## Elastic constant C12, mean nearest-neighbour distance and elastic constant C13 across crystals of space group P4/mmm, computed values

The values in the table are computed ones: the elastic constant C12, mean nearest-neighbour distance and elastic constant C13 of 10 crystals of space group P4/mmm, from r2SCAN runs in the unnamed code.

| crystal | C12 (GPa) | mean nearest-neighbour distance (Å) | C13 (GPa) |
|---|---|---|---|
| NiIr3 | 170.80 | 2.611 | 244 |
| TiTa3Ru2 | 216.85 | 2.746 | 176 |
| W2SiC | 277.46 | 2.345 | 131 |
| Ti2RuMo | 156.18 | 2.681 | 129 |
| V2SiC | 173.81 | 2.264 | 84 |
| Ti2Al5Mo | 135.97 | 2.748 | 82 |
| BaCaHf2O6 | 87.00 | 2.233 | 79 |
| Ti2NbAl5 | 110.83 | 2.774 | 68 |
| Mg2AsH | 50.75 | 2.273 | 13 |
| Tl2ICl | 20.83 | 3.399 | 6 |

The elastic constant C12 spans the range from 20.83 GPa for Tl2ICl to 277.46 GPa for W2SiC. A higher elastic constant C13 is usually found in the crystals with a higher elastic constant C12, although not in every case. Compare W2SiC with NiIr3. Although W2SiC has a higher elastic constant C12 (277.46 GPa versus 170.80 GPa), its elastic constant C13 is lower (131 GPa versus 244 GPa). A similar elastic constant C12 does not mean a similar elastic constant C13. NiIr3 and V2SiC have 170.80 GPa and 173.81 GPa for the elastic constant C12, but 244 GPa and 84 GPa for the elastic constant C13.